This table holds calculated band gaps for 7 crystals of space group C2 that contain selenium. The method is r2SCAN, and the program is VASP 6.6.1. Unlike the other columns, the mean atomic mass is taken from the formula alone.

\begin{tabular}{lrr}
\hline
crystal & mean atomic mass (u) & band gap (eV) \\
\hline
ZnAl4CdSe8 & 65.5 & 2.73 \\
Zr4Se7S & 79.1 & 1.91 \\
In2CdSe2S2 & 80.6 & 1.66 \\
Mg2Cd2HgTeSe4 & 91.8 & 1.40 \\
TiGeSn2Se4S4 & 66.8 & 1.34 \\
Zr3HfSe2S6 & 66.9 & 0.49 \\
InCuSeS & 72.3 & 0.00 \\
\hline
\end{tabular}

The band gap ranges from 0.00 eV for InCuSeS up to 2.73 eV for ZnAl4CdSe8. In this table the band gap and the mean atomic mass show no clear relation. The 3 crystals that contain cadmium have a mean band gap of 1.93 eV. The others average 0.94 eV.